Minimum direct gaps for a set of crystals that contain bromine

For 10 crystals that contain bromine, the minimum direct gaps were calculated with G0W0@PBE, using ABINIT. The values are collected below. Before these calculations, the structures had been relaxed with r2SCAN. Unlike the other columns, the mean atomic mass comes from the formula, not from the calculations.

```
crystal         structure  minimum direct gap (eV)  mean atomic mass (u)
CaBr2              rutile                      6.6                    67
CaBrCl               Cmmm                      7.7                    52
K2IBr              P4/mmm                      6.3                    71
NaBr            rock salt                      6.7                    51
Li2IBr             P4/mmm                      6.2                    55
AgBr            rock salt                      3.7                    94
KBr             rock salt                      6.9                    60
Na2IBr             P4/mmm                      5.9                    63
CsGeBr3  cubic perovskite                      1.2                    89
PbBr2              rutile                      3.8                   122
```

Crystals with a larger minimum direct gap mostly have a lower mean atomic mass, though not in every case. Compare CaBr2 and Li2IBr: the minimum direct gap is 6.6 eV for CaBr2 and 6.2 eV for Li2IBr, while the mean atomic mass is 67 u and 55 u. So here the larger minimum direct gap goes with the higher mean atomic mass. The largest minimum direct gap in the set belongs to CaBrCl at 7.7 eV, the smallest to CsGeBr3 at 1.2 eV.